## Computed minimum optical phonon frequency and volume per atom for crystals that contain niobium

We calculated the minimum optical phonon frequency and volume per atom of 12 crystals that contain niobium. The calculations used PBEsol and were run in the unnamed plane-wave code.

| crystal | structure | min. optical phonon at Γ (cm⁻¹) | volume per atom (Å³) |
|---|---|---|---|
| Ti3NbCN3 | Cm | 182.4 | 9.8 |
| TaNbMoC3 | I4mm | 134.8 | 10.7 |
| Hf2TiNbN4 | I-4m2 | 141.2 | 10.7 |
| Ta2NbCN2 | P3m1 | 118.7 | 10.8 |
| RbKNb2O6 | R3m | 149.1 | 13.1 |
| Nb2AsC | P6_3/mmc | 114.9 | 14.0 |
| Ti3NbSi4 | Pmmm | 29.0 | 14.5 |
| Nb2V2Si4As3P | I4mm | 116.5 | 14.7 |
| NbGa2Ru | I-4m2 | 100.5 | 14.9 |
| Nb2CuRu | Cmmm | 105.9 | 15.0 |
| NbAu3 | P4/mmm | 66.8 | 17.0 |
| Nb3Sb2 | R-3m | 58.5 | 20.8 |

The minimum optical phonon frequency and the volume per atom tend to move in opposite directions. A higher minimum optical phonon frequency usually comes with a smaller volume per atom. An exception to the trend: Nb2CuRu has a higher minimum optical phonon frequency than Ti3NbSi4 (105.9 cm⁻¹ against 29.0 cm⁻¹), but a larger volume per atom (15.0 Å³ against 14.5 Å³). Nb3Sb2 has the largest volume per atom in the table, 20.8 Å³. Ti3NbCN3 has the smallest, 9.8 Å³. The 3 crystals that contain nitrogen have a mean volume per atom of 10.4 Å³. The others have a mean of 15.0 Å³.